For 13 crystals of space group P6_3/mmc, the elastic constant C12 and Young's modulus were calculated with MACE-MPA-0 in MACE and are given in the table.

| crystal | C12 (GPa) | Young's modulus (GPa) |
|---|---|---|
| LiGaC | 186.7 | 58.7 |
| GdScIn | 55.6 | 64.0 |
| Ga2W | 120.5 | 86.2 |
| Mn3Si | 171.8 | 88.2 |
| Zr2InB | 67.0 | 116.0 |
| LaLuO3 | 110.2 | 141.3 |
| HfMnSi | 104.3 | 177.9 |
| YAlOs3Si | 160.1 | 179.2 |
| TaC | 307.8 | 188.5 |
| MgWN2 | 136.9 | 218.8 |
| Zr4AlN3 | 106.2 | 242.8 |
| VCoP2 | 159.1 | 244.5 |
| Hf4AlN3 | 118.6 | 282.4 |

Among these crystals, the elastic constant C12 is highest for TaC (307.8 GPa) and lowest for GdScIn (55.6 GPa). The elastic constant C12 and the Young's modulus appear unrelated across these crystals. A similar elastic constant C12 does not imply a similar Young's modulus: Ga2W and Hf4AlN3 have elastic constants C12 of 120.5 GPa and 118.6 GPa but Young's moduli of 86.2 GPa and 282.4 GPa.